Table of mean nearest-neighbour distance and surface energy for films that contain nitrogen

The table lists the mean nearest-neighbour distance and surface energy of 12 films that contain nitrogen, calculated with PET-MAD-S 1.6 in UPET 0.3.1.

```
crystal         crystal structure    film  mean nearest-neighbour distance (Å)  surface energy (J/m²)
TaNb2N3(10-10)                R32   5.9 Å                                2.101                   3.32
AlGaPN(11-20)                 R3m   6.9 Å                                1.915                   0.58
Zr2HfN3(10-10)              P-3m1  11.1 Å                                2.181                   2.56
TaN(11-20)                WC type   8.9 Å                                2.144                   3.32
V2N(110)                 I4_1/amd   4.2 Å                                1.876                   3.10
ZnGeN2(11-20)                 R3m   9.7 Å                                1.843                   1.35
Hf4TiN5(110)               I4/mmm   4.5 Å                                2.182                   1.52
TaNbCN(010)                    Cm   7.5 Å                                2.136                   3.29
Ti2N(001)                I4_1/amd  11.0 Å                                2.050                   2.09
Ba2N(10-11)                  R-3m  10.1 Å                                2.648                   0.31
Ta2N(10-11)                 P-31m  10.0 Å                                2.092                   3.15
Ti3CN2(001)                I4/mmm   6.4 Å                                2.079                   1.38
```

The data show no systematic dependence of mean nearest-neighbour distance on surface energy. No crystal in the table exceeds Ba2N(10-11) in mean nearest-neighbour distance (2.648 Å), and none falls below ZnGeN2(11-20) (1.843 Å).